Calculated band gap, mean nearest-neighbour distance and density of crystals that contain boron

GPAW calculations at the RPBE+D3 level were carried out for 13 crystals that contain boron, and the resulting band gap, mean nearest-neighbour distance and density are tabulated below.

```
crystal	band gap (eV)	mean nearest-neighbour distance (Å)	density (g/cm³)
B4PN3 (P-6m2)	0.250	1.5798	2.210
B4AsN3 (P-6m2)	0.368	1.6287	2.837
B4SbN3 (P-6m2)	0.000	1.7311	3.246
B6P (R-3m)	2.477	1.7667	2.593
B6Sb (R-3m)	2.085	1.8205	4.274
AlBPN (P-6m2)	0.266	1.8355	2.367
LaB6 (Pm-3m)	0.000	1.8553	4.735
BP (R-3m)	0.839	1.8721	2.943
AlGa2BAs2N2 (P3m1)	0.000	1.9464	4.926
BaB6 (Pm-3m)	0.000	1.9512	4.296
BP (zinc blende)	1.270	1.9673	2.959
BAs (zinc blende)	1.236	2.0807	5.133
AlGa2BP4 (Pm)	0.803	2.1895	3.395
```

The values in the table give no indication of a clear link between the density and the band gap. In the series B4PN3 0.250 eV, B4AsN3 0.368 eV, B4SbN3 0.000 eV, a single element is replaced by the next one down its group, but the band gap does not change in one direction throughout.